Each row holds one of 12 films with (010) faces that contain carbon. The columns give minimum direct gap and surface energy. The values come from calculations with PBEsol in VASP 6.6.1.

```
crystal        crystal structure    film  minimum direct gap (eV)  surface energy (J/m²)
LaCO(010)                   C2/m   4.0 Å                      3.6                    0.8
CsCNO(010)                  Pnma   9.6 Å                      4.5                    0.1
CaMgC2N4(010)               C2/m   3.4 Å                      3.9                    0.5
KSeCN(010)                  Pbcm  16.7 Å                      3.7                    0.2
CaC2(010)                   C2/c   8.2 Å                      1.9                    0.9
PbCO3(010)                  Pnma   7.7 Å                      3.6                    0.4
Mg3NiC4(010)                Immm   4.3 Å                      0.7                    0.9
Si3GeC(010)                   Cm   3.5 Å                      1.3                    1.0
Ge5C3(010)                    Cm   5.0 Å                      0.7                    0.5
KLaC2O6(010)                C2/m   5.0 Å                      3.9                    0.6
SiC(010)                      Cm   5.9 Å                      0.3                    1.0
Si7C(010)                     Cm   3.6 Å                      0.8                    1.0
```

- Of the crystals in the table, CsCNO(010) has the largest minimum direct gap, at 4.5 eV. The smallest minimum direct gap belongs to SiC(010), at 0.3 eV.
- The table shows a tendency. As the minimum direct gap grows, the surface energy mostly falls.
- One exception is CaC2(010). Its minimum direct gap of 1.9 eV exceeds the 0.7 eV of Ge5C3(010). Its surface energy, 0.9 J/m², is nevertheless higher than the 0.5 J/m² of Ge5C3(010).
- The mean minimum direct gap is 3.9 eV for crystals that contain oxygen. There are 4 of them. The remaining crystals average 1.7 eV.